### Entropy at 298 K, Grüneisen parameter and lattice parameter a for a set of crystals of space group I-4 that contain oxygen

Below are the entropy at 298 K, Grüneisen parameter and lattice parameter a of 9 crystals of space group I-4 that contain oxygen. All values were calculated with PET-OMAD-S, using UPET.

```
crystal    entropy at 298 K (J/(K·mol of atoms))  Grüneisen parameter at 300 K  a (Å)
BNO4                                           8                           0.8   4.01
BPO4                                          11                           0.3   4.39
BAsO4                                         14                           0.4   4.52
Zr2SiGeO8                                     15                           1.1   4.80
ZrHfGe2O8                                     17                           1.1   4.86
CaMo2PbO8                                     24                           1.5   5.32
Sr2WMoO8                                      24                           1.1   5.40
BaMo2PbO8                                     27                           1.5   5.51
Ba2WMoO8                                      26                           1.2   5.60
```

Series with one element going down a group: BNO4 0.8, BPO4 0.3, BAsO4 0.4. The Grüneisen parameter changes direction along it. The Grüneisen parameter and the entropy at 298 K tend to rise together. An exception: CaMo2PbO8, with a larger Grüneisen parameter than Ba2WMoO8 (1.5 against 1.2), has an entropy at 298 K of 24 J/(K·mol of atoms), which is lower than the 26 J/(K·mol of atoms) of Ba2WMoO8. Mean Grüneisen parameter: 0.5 for the 3 crystals that contain boron, 1.2 for the rest.